## Table of Young's modulus, elastic constant C13, longitudinal speed of sound and volume per atom for crystals that contain vanadium

This table covers 18 crystals that contain vanadium. For each of them it gives the Young's modulus, elastic constant C13, longitudinal speed of sound and volume per atom. The values come from PET-OMat-S calculations run in UPET 0.3.1.

```
crystal             Young's modulus (GPa)  C13 (GPa)  longitudinal speed of sound (km/s)  volume per atom (Å³)
VAgTe2 (R-3m)                       23.30      51.89                                2.92                24.200
VCr3Te6 (R-3)                       78.09      27.85                                3.68                24.843
KVSe2 (R3m)                         39.51      29.32                                3.80                24.080
KV2SbO8 (R-3)                       51.09      -5.43                                3.99                16.820
Sc7V (P-6m2)                        54.55      34.74                                5.02                23.177
V2FePd (P4/mmm)                    171.95     145.31                                5.76                12.997
ScV2IN2 (P-6m2)                    183.09      43.14                                5.99                14.194
PrVSO2 (P4/mmm)                    143.77      35.87                                6.00                15.309
V2FeRu (P4/mmm)                    210.38     172.86                                6.19                12.814
Zr2Hf2NbVN6 (P3m1)                 319.76     188.18                                6.61                11.293
HfVCN (R3m)                        366.95     147.32                                6.63                10.550
Ta3Nb2VN6 (P-6)                    391.12     153.93                                6.81                11.300
Li2VCo3O8 (R3m)                    172.56      72.36                                6.84                 9.479
HfVO4 (I4_1md)                     254.39     147.38                                6.95                11.525
TaNbVC3 (P3m1)                     454.35     182.11                                7.53                10.590
VAlSiC (R3m)                       215.29      94.41                                8.05                11.959
NbVCN (P3m1)                       340.65     180.29                                8.12                10.206
VCrN2 (P6_3/mmc)                   579.57     158.67                                9.89                 8.398
```

Sorted by elastic constant C13, the table starts with KV2SbO8 at -5.43 GPa. It ends with Zr2Hf2NbVN6 at 188.18 GPa. The table shows a tendency. A higher Young's modulus usually comes with a higher elastic constant C13. VCr3Te6 and VAgTe2 go against this tendency. VCr3Te6 has the higher Young's modulus, 78.09 GPa against 23.30 GPa. Yet its elastic constant C13 is lower, 27.85 GPa against 51.89 GPa.